Crystals that contain titanium: Fermi velocity and density of states near the Fermi level

The table below gives the Fermi velocity and density of states near the Fermi level of 14 crystals that contain titanium, calculated with WC in Quantum ESPRESSO. These calculations start from structures that had already been relaxed with r2SCAN. The mean atomic mass is not a result of the calculations. It follows directly from the formula.

```
crystal  structure  mean Fermi velocity (×10⁵ m/s)  DOS within 0.2 eV of the Fermi level (states/eV per atom)  mean atomic mass (u)
TiVN2         Pmm2                           2.136                                                       0.79                    32
TiVGe2        R-3m                           2.493                                                       0.78                    61
TiPd          Pmma                           2.935                                                       1.18                    77
TiNbRu2    Heusler                           3.040                                                       1.07                    86
TiAlNi2    Heusler                           3.083                                                       0.86                    48
TiVC2         R-3m                           4.157                                                       0.41                    31
TiMo          Cmmm                           4.438                                                       1.19                    72
ZrTiSi2       Pmmm                           4.538                                                       0.52                    49
TiVCN       P4/mmm                           4.786                                                       0.52                    31
TiMoCN         R3m                           5.266                                                       0.39                    42
TiC      rock salt                           5.607                                                       0.15                    30
TiWCN          R3m                           6.226                                                       0.34                    64
ZrTiN2        R-3m                           6.757                                                       0.40                    42
ZrTiN2      P4/mmm                           7.338                                                       0.42                    42
```

Crystals with a higher Fermi velocity tend to have a lower density of states near the Fermi level. The trend does not hold for TiMo and TiVGe2. Although TiMo has a higher Fermi velocity (4.438 ×10⁵ m/s versus 2.493 ×10⁵ m/s), its density of states near the Fermi level is higher, at 1.19 states/eV per atom compared with 0.78 states/eV per atom. The 3 crystals that contain zirconium have a mean Fermi velocity of 6.211 ×10⁵ m/s, while the others have a mean of 4.015 ×10⁵ m/s.